We compute the density and volume per atom of 12 crystals of space group Immm that contain oxygen with MACE-MPA-0, using MACE, and collect the results in the table below. The mean atomic mass does not come from the calculations but follows directly from the formula.

| crystal | mean atomic mass (u) | density (g/cm³) | volume per atom (Å³) |
|---|---|---|---|
| Ba2PdO3 | 71.51 | 6.535 | 18.2 |
| FePb2O3 | 86.37 | 8.827 | 16.2 |
| Ag2PdO2 | 70.83 | 8.169 | 14.4 |
| Eu2MgO3 | 62.70 | 7.297 | 14.3 |
| BaY2NiO5 | 50.43 | 5.941 | 14.1 |
| Sc2TaN3O | 46.98 | 6.098 | 12.8 |
| Cd2CuO3 | 56.06 | 7.370 | 12.6 |
| ZrTiGe2O8 | 34.36 | 5.239 | 10.9 |
| Ir3SiO8 | 61.06 | 9.779 | 10.4 |
| SnSiO4 | 35.13 | 5.655 | 10.3 |
| HfSi3O8 | 32.56 | 5.901 | 9.2 |
| TiSi2GeO8 | 25.39 | 4.652 | 9.1 |

A higher mean atomic mass mostly goes with a higher density in this set. Ba2PdO3 and Ir3SiO8 illustrate a departure: the mean atomic mass is 71.51 u for Ba2PdO3 and 61.06 u for Ir3SiO8, but the density of Ba2PdO3 (6.535 g/cm³) is lower than that of Ir3SiO8 (9.779 g/cm³). Although the atoms of Ba2PdO3 are heavier, Ba2PdO3 is the less dense of the two because they take up more room: its volume per atom is 18.2 Å³, against 10.4 Å³ for Ir3SiO8. Density is the mean atomic mass divided by the volume per atom. The table spans density values between 4.652 g/cm³, for TiSi2GeO8, and 9.779 g/cm³, for Ir3SiO8.